# A table of maximum zone-centre phonon frequency without LO shift and mean nearest-neighbour distance for crystals of two elements

Using PBEsol as implemented in the unnamed code, we computed the maximum zone-centre phonon frequency without LO shift and mean nearest-neighbour distance of 16 crystals of two elements, and the table shows them side by side.

```
crystal  structure  max. phonon at Γ, no LO shift (cm⁻¹)  mean nearest-neighbour distance (Å)
CaC2        I4/mmm                                1864.7                                 1.69
ThC12        Fm-3m                                 982.1                                 1.57
AlCl2         Pnna                                 504.6                                 2.27
Si11Sn        P3m1                                 495.6                                 2.36
Si5Ge        P-3m1                                 495.3                                 2.36
Si3Sn2        R-3m                                 447.7                                 2.50
MnAl     CsCl type                                 346.5                                 2.52
Al7Pb       P4/mmm                                 302.0                                 2.87
CuRh       WC type                                 266.0                                 2.61
Ge5Sn3         R3m                                 263.8                                 2.55
Ge11Pb3        R3m                                 258.7                                 2.53
HfRe2     P6_3/mmc                                 255.0                                 2.72
HfSe       WC type                                 218.2                                 2.69
LaP      rock salt                                 167.7                                 2.99
LaZn     CsCl type                                 121.6                                 3.19
BeO      rock salt                                  99.3                                 1.81
```

A higher maximum zone-centre phonon frequency without LO shift generally goes with a smaller mean nearest-neighbour distance here, although individual crystals may not follow it. One pair that goes against it is Al7Pb and BeO. Although Al7Pb has the higher maximum zone-centre phonon frequency without LO shift, 302.0 cm⁻¹ compared with 99.3 cm⁻¹, its mean nearest-neighbour distance of 2.87 Å is larger than the 1.81 Å of BeO.